This table records the calculated volume per atom and effective electron mass for 13 crystals of space group P3m1. All calculations were done with PBEsol in GPAW.

```
crystal,volume per atom (Å³),electron mass (mₑ)
MgCd3SeS3,24.936,0.14
MgZn3Se2S2,21.619,0.15
Ba3AsPS8,25.341,0.36
Hf2Si3C5,12.514,0.74
Mg4TeSeS2,25.823,0.23
K10Au2As3P,33.019,0.24
Mg3Se2S,24.898,0.21
BaInAs,31.763,0.43
Mg3CdS4,23.053,0.25
AlGa5As2P4,21.604,0.22
Mg3SbP,22.375,0.25
MgZn8CdSe10,23.259,0.10
Cd3SeS2,25.704,0.09
```

The values did not reveal any clear link between the effective electron mass and the volume per atom.